**Calculated band gap, density and lattice parameter b of crystals of space group P1 that contain oxygen**

The band gap, density and lattice parameter b of 10 crystals of space group P1 that contain oxygen in this table come from PBE calculations in Quantum ESPRESSO 7.5. Mean atomic masses come from the formulas, not from the calculations.

```
crystal      mean atomic mass (u)  band gap (eV)  density (g/cm³)  b (Å)
SiGe3N4O2                   33.40            3.1            4.046   5.48
TaNb2VO10                   41.26            1.7            4.962   5.52
WO3                         57.96            2.9            5.952   7.73
HfSi2GeN4O2                 39.53            3.7            4.695   5.53
TiSi2GeN4O2                 26.47            2.6            3.240   5.46
ZnBe10CdO12                 19.16            3.3            3.925   5.39
ZrSi2GeN4O2                 30.80            3.2            3.565   5.61
ZrHf2TiO8                   52.01            3.2            7.516   5.10
TiGe3As4O2                  59.74            0.3            4.318   6.37
HfTiSi2O8                   34.21            4.2            2.943   5.34
```

The highest density belongs to ZrHf2TiO8 (7.516 g/cm³), the lowest to HfTiSi2O8 (2.943 g/cm³). The density and the mean atomic mass tend to rise together: a higher density mostly comes with a higher mean atomic mass. Compare ZnBe10CdO12 and HfTiSi2O8: the density is higher for ZnBe10CdO12 (3.925 g/cm³, against 2.943 g/cm³), but the mean atomic mass is lower (19.16 u, against 34.21 u). Although the atoms of HfTiSi2O8 are heavier than those of ZnBe10CdO12, HfTiSi2O8 is less dense. The reason is volume per atom: 19.3 Å³ for HfTiSi2O8, 8.1 Å³ for ZnBe10CdO12. The tendency also fails for TaNb2VO10 and TiGe3As4O2. With 4.962 g/cm³ against 4.318 g/cm³, TaNb2VO10 has the higher density, while its mean atomic mass is lower: 41.26 u against 59.74 u. Density is mean atomic mass over volume per atom. For TiGe3As4O2 the mass is larger, but the volume, 23.0 Å³ against 13.8 Å³ for TaNb2VO10, is larger still. So TiGe3As4O2 is less dense. Averaged over the 5 crystals that contain silicon, the density is 3.698 g/cm³. The remaining crystals average 5.335 g/cm³.